Transverse speed of sound and estimated Vickers hardness for a set of crystals that contain gallium

The transverse speed of sound and estimated Vickers hardness given here for 15 crystals that contain gallium are calculated values, obtained with PET-MAD-S 1.6 in UPET 0.3.1.

| crystal | transverse speed of sound (km/s) | estimated Vickers hardness (GPa) |
|---|---|---|
| Al2GaB3N6 (P31m) | 5.95 | 21.34 |
| Al2GaInN4 (Pm) | 4.45 | 15.44 |
| GaBP2 (Cm) | 4.76 | 13.09 |
| Al3Ga3PN5 (P3m1) | 4.36 | 12.80 |
| Ga3In2N5 (C2) | 3.56 | 12.51 |
| Ga3In2As2N3 (C2) | 3.00 | 8.36 |
| Al2Ga4As3P3 (P1) | 3.24 | 6.60 |
| Al2GaIn2P5 (Cm) | 3.24 | 5.99 |
| GaAs (R-3m) | 2.68 | 5.64 |
| AlGa4InAs6 (C222) | 2.71 | 5.63 |
| AlGaIn6P8 (P1) | 2.78 | 5.15 |
| AlGaInBSb4 (Cm) | 2.41 | 4.69 |
| GaIn2As3 (Imm2) | 2.33 | 4.50 |
| Ga2In4Sb3As3 (C2) | 2.17 | 3.96 |
| GaIn3Sb3N (Amm2) | 1.94 | 3.38 |

The highest estimated Vickers hardness in the table is found for Al2GaB3N6 (21.34 GPa), the lowest for GaIn3Sb3N (3.38 GPa). Crystals with a higher transverse speed of sound tend to have a higher estimated Vickers hardness as well. One departure is seen for AlGaIn6P8, whose transverse speed of sound of 2.78 km/s is higher than the 2.68 km/s of GaAs, while its estimated Vickers hardness of 5.15 GPa is lower than the 5.64 GPa of GaAs. The ability to make all of these crystals is not demonstrated by such calculations, and some of them are known only on paper.